# The mean nearest-neighbour distance, formation energy and density of crystals that contain tantalum

The mean nearest-neighbour distance, formation energy and density of 8 crystals that contain tantalum are shown below. They were computed with GPAW 26.7.0 at the PBEsol level.

| crystal | mean nearest-neighbour distance (Å) | formation energy (eV/atom) | density (g/cm³) |
|---|---|---|---|
| KNaTaNbO6 (R3m) | 2.07 | -2.637 | 5.73 |
| TaNb7N8 (Fmm2) | 2.21 | -1.360 | 9.23 |
| TaNbC2 (Fd-3m) | 2.22 | -0.664 | 11.27 |
| TaSiAs (P4/nmm) | 2.60 | -0.586 | 9.90 |
| Zr2TiTaSi4 (Pmmm) | 2.62 | -0.534 | 6.75 |
| Ta3Nb3C4 (P3m1) | 2.16 | -0.424 | 11.07 |
| Ta2NbW2C5 (C2/m) | 2.17 | -0.339 | 13.74 |
| Ta2Co9Mo (R3m) | 2.46 | -0.218 | 11.94 |

Most crystals with a higher formation energy also show a higher density. The tendency does not hold for Zr2TiTaSi4 and TaNbC2. The formation energy of Zr2TiTaSi4 is higher: -0.534 eV/atom against -0.664 eV/atom. But its density is lower: 6.75 g/cm³ against 11.27 g/cm³. The table holds 3 crystals that contain carbon. The mean density is 12.03 g/cm³ for these and 8.71 g/cm³ for the rest. Of the crystals in the table, Ta2NbW2C5 has the highest density, at 13.74 g/cm³. KNaTaNbO6 has the lowest, at 5.73 g/cm³.